Here the calculated mean nearest-neighbour distance and Debye temperature are shown for 18 crystals of space group Pm-3m. The values come from PET-OMAD-S calculations carried out in UPET. The mean atomic mass is taken from the formula of each crystal and does not come from the calculations.

| crystal | mean nearest-neighbour distance (Å) | elastic Debye temperature (K) | mean atomic mass (u) |
|---|---|---|---|
| NbV3C4 | 2.1105 | 807.7 | 36.72 |
| MgZn3O4 | 2.1276 | 585.6 | 35.56 |
| Sc3AlN4 | 2.1935 | 935.1 | 27.23 |
| CaZn3O4 | 2.2029 | 569.7 | 37.53 |
| HfTa3CN3 | 2.2080 | 478.9 | 96.92 |
| Sc3GaN4 | 2.2102 | 818.5 | 32.58 |
| HfNb3CN3 | 2.2120 | 599.8 | 63.91 |
| Sc3InN4 | 2.2591 | 727.0 | 38.21 |
| Ta3AlC | 2.2948 | 289.0 | 116.37 |
| Y3TiN4 | 2.3556 | 678.1 | 46.33 |
| Li8Te3S | 2.6151 | 296.0 | 39.20 |
| Sc4Sb3As | 2.8588 | 307.4 | 77.50 |
| La3YS4 | 2.8620 | 268.7 | 79.23 |
| Ge3PbSe4 | 2.8670 | 242.8 | 92.62 |
| K4IF3 | 3.0395 | 230.9 | 42.54 |
| K4Cl3F | 3.0441 | 251.9 | 35.22 |
| KLi3I4 | 3.1521 | 171.2 | 70.94 |
| Cs3KBr4 | 3.5366 | 121.5 | 94.68 |

- In this table, a larger mean nearest-neighbour distance mostly goes along with a lower Debye temperature.
- This does not hold for Sc3GaN4 and MgZn3O4. Although Sc3GaN4 has the larger mean nearest-neighbour distance of the two (2.2102 Å against 2.1276 Å), its Debye temperature is higher, at 818.5 K against 585.6 K.
- Of the crystals in the table, Sc3AlN4 has the highest Debye temperature, at 935.1 K, and Cs3KBr4 has the lowest, at 121.5 K.